## Crystals of two elements: product of resistivity and mean free path, Drude plasma energy and mean nearest-neighbour distance

The table lists the product of resistivity and mean free path, Drude plasma energy and mean nearest-neighbour distance of 8 crystals of two elements, all calculated with PBEsol in Quantum ESPRESSO 7.5.

| crystal | structure | resistivity × mean free path (×10⁻¹⁶ Ω m²) | Drude plasma energy (eV) | mean nearest-neighbour distance (Å) |
|---|---|---|---|---|
| GaRu | CsCl type | 5.7 | 7.53 | 2.59 |
| NbB2 | I4_1/amd | 6.2 | 8.17 | 1.99 |
| NiCu2 | I4/mmm | 6.7 | 6.34 | 2.47 |
| NbMo3 | P4/mmm | 7.5 | 7.77 | 2.74 |
| Li3Si | Cu3Au type | 8.1 | 6.91 | 2.77 |
| InPt3 | Cu3Au type | 9.4 | 4.96 | 2.82 |
| ScCd | CsCl type | 11.2 | 4.17 | 3.02 |
| ZrTi | WC type | 14.1 | 3.70 | 3.00 |

On the whole, the mean nearest-neighbour distance is larger where the product of resistivity and mean free path is larger. NbB2 and GaRu do not fit the pattern. With 6.2 ×10⁻¹⁶ Ω m², NbB2 has a larger product of resistivity and mean free path than GaRu with 5.7 ×10⁻¹⁶ Ω m², yet the mean nearest-neighbour distance of NbB2 (1.99 Å) is smaller than that of GaRu (2.59 Å). Of the crystals in the table, ScCd has the largest mean nearest-neighbour distance, at 3.02 Å, and NbB2 the smallest, at 1.99 Å.